Calculated electron affinity, band gap and ionisation energy for films with (010) faces

This table records the calculated electron affinity, band gap and ionisation energy for 15 films with (010) faces. All calculations were done with PBE0@PBE in GPAW. The geometries came from an earlier relaxation with PBE.

```
crystal         crystal structure    film  electron affinity (eV)  band gap (eV)  ionisation energy (eV)
HfO2(010)                  P2_1/c   5.2 Å                    1.32           4.20                     5.5
YTaO4(010)                   C2/c  16.6 Å                    2.54           6.21                     8.7
TaAlO4(010)                  Pbcn  17.1 Å                    2.77           5.87                     8.6
MgBe3O4(010)                   Cm   4.3 Å                    1.54           5.99                     7.5
Zn2SeS(010)                Pmc2_1   6.8 Å                    3.23           3.56                     6.8
TaNbO5(010)                    Cm   9.6 Å                    3.01           4.80                     7.8
RuP4(010)                     P-1  13.2 Å                    4.55           1.42                     6.0
BaSeS(010)                     Cc   9.9 Å                    2.44           2.95                     5.4
Ga5AsP4(010)                   Cm   3.9 Å                    3.06           3.25                     6.3
AlGa2InP4(010)                 Cm   7.9 Å                    3.50           2.73                     6.2
Al2GaInN4(010)                 Cm   4.9 Å                    3.69           2.83                     6.5
AlIn2As2P(010)                 Cm   8.4 Å                    3.40           2.55                     5.9
Zn2CdSe3(010)                Imm2  12.5 Å                    3.87           2.88                     6.7
GeO2(010)                    Pbcn  10.8 Å                    5.87           3.64                     9.5
ZrO2(010)                  P2_1/c   7.9 Å                    0.99           4.30                     5.3
```

Across the table, the band gap was generally smaller for crystals whose electron affinity was larger. The tendency did not hold for GeO2(010) and AlIn2As2P(010). Although the electron affinity of GeO2(010) was larger (5.87 eV, compared with 3.40 eV), its band gap came out larger (3.64 eV, compared with 2.55 eV). Averaged over the 3 crystals that contain tantalum, the band gap was 5.63 eV. For the other crystals, the mean was 3.36 eV.